## Films that contain sulfur: surface energy and mean nearest-neighbour distance

Calculations with Stillinger-Weber in LAMMPS 22 Jul 2025 provide the surface energy and mean nearest-neighbour distance of the 8 films that contain sulfur gathered in the table below.

```
crystal         crystal structure    film  surface energy (J/m²)  mean nearest-neighbour distance (Å)
CdZnS2(11-20)                 R3m   8.0 Å                  1.013                                 2.39
Zn6Se5S(010)                   Cm  18.1 Å                  0.962                                 2.41
ZnCd2S3(100)                   C2   6.0 Å                  1.002                                 2.42
ZnCd2SeS2(010)               Imm2  12.2 Å                  0.929                                 2.44
CdS(110)              zinc blende  12.6 Å                  0.919                                 2.53
Zn4CdTe4S(100)               Imm2   8.7 Å                  0.749                                 2.55
Cd3Se2S(010)                 Imm2  19.1 Å                  0.799                                 2.56
CdHg2Se2S(100)             Cmc2_1   6.4 Å                  0.547                                 2.57
```

Of the crystals listed, CdHg2Se2S(100) has the largest mean nearest-neighbour distance, 2.57 Å, and CdZnS2(11-20) the smallest, at 2.39 Å. A tendency can be seen between the two properties, in that a higher surface energy usually comes with a smaller mean nearest-neighbour distance. Compare ZnCd2S3(100) and Zn6Se5S(010). Although the surface energy of ZnCd2S3(100) is higher (1.002 J/m² against 0.962 J/m²), its mean nearest-neighbour distance (2.42 Å) is larger than the 2.41 Å of Zn6Se5S(010).